### Computed volume per atom, density and band gap of crystals that contain beryllium

Calculated volume per atom, density and band gap are given here for 8 crystals that contain beryllium. The method is r2SCAN, and the program is the unnamed code. Mean atomic masses come from the chemical formula alone.

| crystal | mean atomic mass (u) | volume per atom (Å³) | density (g/cm³) | band gap (eV) |
|---|---|---|---|---|
| Be3C2 (P-3m1) | 10.2 | 7.1 | 2.4 | 0.00 |
| Zn7BeO8 (Cm) | 37.2 | 11.1 | 5.6 | 1.62 |
| BeC2 (P6_3/mmc) | 11.0 | 11.5 | 1.6 | 0.00 |
| Be2Si (Fm-3m) | 15.4 | 12.3 | 2.1 | 0.00 |
| Be5Te (P3) | 28.8 | 16.2 | 3.0 | 0.23 |
| BaBe3 (Fm-3m) | 41.1 | 19.0 | 3.6 | 0.00 |
| BeCu2GeSe4 (I-4) | 65.6 | 20.3 | 5.4 | 0.62 |
| BeBr2 (Fm-3m) | 56.3 | 22.6 | 4.1 | 0.81 |

Crystals with a higher density mostly have a larger band gap as well. The rule has exceptions. One exception is BaBe3. Its density of 3.6 g/cm³ exceeds the 3.0 g/cm³ of Be5Te. Its band gap, 0.00 eV, is nevertheless smaller than the 0.23 eV of Be5Te.